### Calculated formation energy and density for crystals that contain tin

For 11 crystals that contain tin, the formation energy and density were calculated with PW91, using VASP. The results are given in the following table.

\begin{tabular}{lrr}
\hline
crystal & formation energy (eV/atom) & density (g/cm³) \\
\hline
Hf3Sn (Fm-3m) & -0.0134 & 12.541 \\
IrSn2 (fluorite) & -0.2850 & 10.660 \\
PtSn2 (fluorite) & -0.4438 & 10.170 \\
CoCu5Sn6 (R-3) & -0.0358 & 7.971 \\
Ti3Sn (Fm-3m) & -0.1765 & 6.056 \\
Zn4Si2GeSnN8 (P1) & -0.4172 & 5.516 \\
Si2Sn (I4/mmm) & 0.4214 & 4.844 \\
BaSnB2O6 (R-3) & -2.5016 & 4.673 \\
MgSnB2O6 (R-3) & -2.4009 & 4.372 \\
SrSnB2O6 (R-3) & -2.5133 & 4.371 \\
CaSnB2O6 (R-3) & -2.5223 & 4.045 \\
\hline
\end{tabular}

The data show that a higher density is usually found alongside a higher formation energy. An exception is found in Si2Sn and IrSn2: the formation energy of Si2Sn is higher (0.4214 eV/atom against -0.2850 eV/atom), but its density of 4.844 g/cm³ is lower than the 10.660 g/cm³ of IrSn2. Likewise, Ti3Sn has the higher formation energy when compared with PtSn2, with -0.1765 eV/atom against -0.4438 eV/atom. Its density is nevertheless lower: 6.056 g/cm³ for Ti3Sn and 10.170 g/cm³ for PtSn2.